Calculations with r2SCAN in VASP give the electron affinity and minimum direct gap of the 17 films that contain iodine listed below.

| crystal | crystal structure | film | electron affinity (eV) | minimum direct gap (eV) |
|---|---|---|---|---|
| Au4IN(100) | I-4m2 | 3.6 Å | 4.333 | 0.179 |
| La3SiI5(001) | P-1 | 9.1 Å | 3.308 | 0.686 |
| Rb2PtI6(111) | Fm-3m | 19.3 Å | 4.936 | 0.792 |
| Cs2PtI6(111) | Fm-3m | 19.5 Å | 4.747 | 0.915 |
| RbAuI3(100) | C2/m | 5.9 Å | 4.328 | 1.015 |
| Cs2PdI6(100) | I4/mmm | 4.4 Å | 4.853 | 1.128 |
| Cu2HgI4(101) | I-42m | 10.8 Å | 4.147 | 1.244 |
| BiSI(010) | Pnma | 6.3 Å | 4.023 | 1.817 |
| Cs2TeI6(111) | Fm-3m | 6.7 Å | 4.050 | 2.038 |
| Cs2ZrI6(111) | Fm-3m | 13.3 Å | 3.683 | 2.251 |
| CsICl2(10-10) | R-3m | 7.2 Å | 3.659 | 2.530 |
| Cd2PI(11-20) | P3m1 | 4.3 Å | 3.282 | 2.932 |
| KIO3(11-20) | R3m | 12.3 Å | 2.741 | 3.476 |
| CaI2(001) | Pnnm | 6.8 Å | 2.172 | 3.952 |
| CsK2I3(001) | – | 12 Å, K at the surface | 1.742 | 4.248 |
| CsI(001) | – | 12 Å, Cs at the surface | 1.136 | 4.529 |
| RbKIBr(110) | P4/mmm | 10.4 Å | 1.242 | 4.746 |

Rb2PtI6(111) has the largest electron affinity in the table, 4.936 eV, and CsI(001) has the smallest, at 1.136 eV. There is a tendency for the electron affinity to be smaller in crystals whose minimum direct gap is larger. The tendency does not hold for Cu2HgI4(101) and La3SiI5(001). The minimum direct gap of Cu2HgI4(101) is larger (1.244 eV against 0.686 eV), but its electron affinity is larger (4.147 eV against 3.308 eV). Among the 3 crystals that contain potassium, the mean electron affinity is 1.908 eV. The other crystals give a mean of 3.761 eV.